# The change in volume per atom, substitution energy and distance to the site's neighbours of germanium-doped crystals

The table below lists the change in volume per atom, substitution energy and distance to the site's neighbours of 12 germanium-doped crystals. All values were calculated with PET-OMAD-S in UPET.

```
crystal       crystal structure                      defect  change in volume (%)  substitution energy (eV)  mean distance to neighbours (Å)
GaCuSe2                   I-42d  Ge-doped, cell of 32 atoms                 0.804                       1.3                             2.51
AlGaO3                      R32  Ge-doped, cell of 40 atoms                 0.659                       4.7                             1.93
LiInSn             half-Heusler  Ge-doped, cell of 24 atoms                -0.921                       0.7                             2.81
In4AsP3                   P-43m  Ge-doped, cell of 32 atoms                 0.796                       1.2                             2.58
V6GaSi                     Pm-3  Ge-doped, cell of 32 atoms                -0.140                      -0.8                             2.62
Al3NiCu                    P3m1  Ge-doped, cell of 30 atoms                 0.051                       0.6                             2.67
ZrHfCu2Si4                 P4mm  Ge-doped, cell of 32 atoms                 0.413                       0.2                             2.46
CaCuP                  P6_3/mmc  Ge-doped, cell of 24 atoms                 1.513                       1.5                             2.36
AlCuTe2                   I-42d  Ge-doped, cell of 32 atoms                 0.677                       1.3                             2.74
Sc4Al2GaInN8               P2/m  Ge-doped, cell of 32 atoms                 1.499                       2.8                             2.13
Al3Cu                      C2/m  Ge-doped, cell of 36 atoms                 0.397                       0.3                             2.77
AlGa3P4                    Amm2  Ge-doped, cell of 32 atoms                 0.897                       1.5                             2.40
```

Of all crystals in the table, Ge-doped CaCuP has the largest change in volume per atom, at 1.513 %. The smallest change in volume per atom belongs to Ge-doped LiInSn, at -0.921 %. As a rule, a larger change in volume per atom goes with a higher substitution energy, though the rule need not hold for every pair.

Ge-doped GaCuSe2 and Ge-doped AlGaO3 form an exception. The change in volume per atom of Ge-doped GaCuSe2 (0.804 %) is larger than that of Ge-doped AlGaO3 (0.659 %). Even so, the substitution energy of Ge-doped GaCuSe2 (1.3 eV) is lower than that of Ge-doped AlGaO3 (4.7 eV). Of the crystals in the table, 3 contain phosphorus. Their change in volume per atom averages 1.069 %, against 0.382 % for the others.

The defects are taken as neutral. Any atom added or removed is exchanged with its pure element.